Listed below are effective hole mass, effective electron mass and formation energy of 12 crystals that contain aluminium. Every value was calculated with PBE using Quantum ESPRESSO.

| crystal | structure | hole mass (mₑ) | electron mass (mₑ) | formation energy (eV/atom) |
|---|---|---|---|---|
| AlGaIn2As2P2 | P1 | 0.101 | 0.048 | −0.33 |
| AlGa2In3AsP5 | P1 | 0.159 | 0.073 | −0.34 |
| Al4Ga2SbAs4P | C222 | 0.189 | 0.099 | −0.39 |
| AlGa4P5 | I-4 | 0.231 | 0.339 | −0.47 |
| Al4SbP3 | Amm2 | 0.265 | 0.306 | −0.45 |
| Al5AsP3N | Cm | 0.401 | 0.195 | −0.62 |
| AlGa5N6 | R3 | 0.454 | 0.187 | −0.61 |
| Sc2AlGaIn2N6 | Pmm2 | 0.548 | 0.175 | −0.64 |
| Sc3Al3Ga2N8 | P3m1 | 0.645 | 0.297 | −1.19 |
| Lu4Al3GaO12 | R3 | 1.702 | 0.415 | −3.06 |
| LiAlO2 | P4_12_12 | 2.600 | 0.480 | −2.72 |
| MgAl2O4 | spinel | 2.734 | 0.370 | −2.95 |

Of the crystals in the table, AlGaIn2As2P2 has the highest formation energy, −0.33 eV/atom, and Lu4Al3GaO12 the lowest formation energy, −3.06 eV/atom. A tendency is clear: where the effective hole mass is larger, the formation energy is mostly lower.

Compare Al4SbP3 with AlGa4P5: Al4SbP3 has the larger effective hole mass, 0.265 mₑ against 0.231 mₑ, and still its formation energy (−0.45 eV/atom) is higher than that of AlGa4P5 (−0.47 eV/atom). The 3 crystals that contain oxygen have a mean formation energy of −2.91 eV/atom, the others one of −0.56 eV/atom.